For 11 crystals that contain magnesium, the minimum direct gap and effective electron mass listed here come from calculations with SCAN, carried out in GPAW. These calculations started from structures already relaxed with r2SCAN. The mean atomic mass shown alongside follows from the formula alone and is not a calculated result. The calculations leave aside whether these crystals can all be synthesised, and indeed some of them are known only on paper.

| crystal | mean atomic mass (u) | minimum direct gap (eV) | electron mass (mₑ) |
|---|---|---|---|
| CaMg2CdTe4 (Cm) | 88.9 | 2.2 | 0.21 |
| Mg2AlCuTe4 (I-42m) | 81.2 | 1.8 | 0.17 |
| MgCdSe2 (P3m1) | 73.7 | 1.7 | 0.16 |
| CaMg2CdSe4 (Cm) | 64.6 | 2.4 | 0.22 |
| Mg2AlCuSe4 (I-42m) | 56.9 | 1.9 | 0.18 |
| CaMg2CdS4 (Cm) | 41.2 | 3.0 | 0.28 |
| MgZrN2 (P3m1) | 35.9 | 3.4 | 0.84 |
| Mg2AlCuS4 (I-42m) | 33.4 | 2.6 | 0.25 |
| CaMg2CdO4 (Cm) | 33.1 | 2.4 | 0.34 |
| MgGeO2 (R-3m) | 32.2 | 1.9 | 0.52 |
| MgGeN2 (R-3m) | 31.2 | 3.4 | 0.41 |

As a rule, crystals with a higher mean atomic mass here have a smaller effective electron mass, though the pattern is not without exceptions. Not every crystal follows suit. Although CaMg2CdTe4 exceeds MgCdSe2 in mean atomic mass, with 88.9 u against 73.7 u, its effective electron mass of 0.21 mₑ is larger than that of MgCdSe2, which is 0.16 mₑ. At one end of the range stands MgZrN2, whose effective electron mass of 0.84 mₑ is the largest here. At the other end is MgCdSe2, with 0.16 mₑ. When only one element changes, down a group of the periodic table, the effective electron mass drops each time: CaMg2CdO4 0.34 mₑ, CaMg2CdS4 0.28 mₑ, CaMg2CdSe4 0.22 mₑ, CaMg2CdTe4 0.21 mₑ.